Crystals of four elements: effective electron mass and effective hole mass

Calculations with PBEsol in CP2K gave the effective electron mass and effective hole mass of 9 crystals of four elements. The table shows the results. The crystal structures had been relaxed with r2SCAN before these calculations. The mean atomic mass is set by the formula of each crystal. The calculations do not affect it.

<table>
<tr><th>crystal</th><th>structure</th><th>electron mass (mₑ)</th><th>mean atomic mass (u)</th><th>hole mass (mₑ)</th></tr>
<tr><td>ZrTiPb2O6</td><td>Fm-3m</td><td>0.7</td><td>64.95</td><td>0.421</td></tr>
<tr><td>ZrSiPb2O6</td><td>Amm2</td><td>0.3</td><td>62.97</td><td>0.427</td></tr>
<tr><td>Sr2Ca2As2O</td><td>I4/mmm</td><td>0.3</td><td>60.18</td><td>0.360</td></tr>
<tr><td>Sr3HfTiO7</td><td>I4mm</td><td>0.6</td><td>50.10</td><td>1.339</td></tr>
<tr><td>MgSn2TeO6</td><td>Fm-3m</td><td>0.5</td><td>48.53</td><td>0.523</td></tr>
<tr><td>Y2TaNbO8</td><td>C2</td><td>2.9</td><td>48.30</td><td>1.779</td></tr>
<tr><td>Ca2ZrHfO6</td><td>R3m</td><td>0.5</td><td>44.59</td><td>1.434</td></tr>
<tr><td>LaScB2S6</td><td>R-3</td><td>0.9</td><td>39.78</td><td>0.651</td></tr>
<tr><td>GaSnBO4</td><td>Pnma</td><td>0.7</td><td>37.61</td><td>1.838</td></tr>
</table>

The effective hole mass ranges from 0.360 mₑ for Sr2Ca2As2O to 1.838 mₑ for GaSnBO4. The effective hole mass and the mean atomic mass tend to move in opposite directions. A larger effective hole mass usually goes with a lower mean atomic mass. Y2TaNbO8 and LaScB2S6 go against this trend. Y2TaNbO8 has the larger effective hole mass of the two, 1.779 mₑ against 0.651 mₑ. Yet its mean atomic mass is higher: 48.30 u against 39.78 u.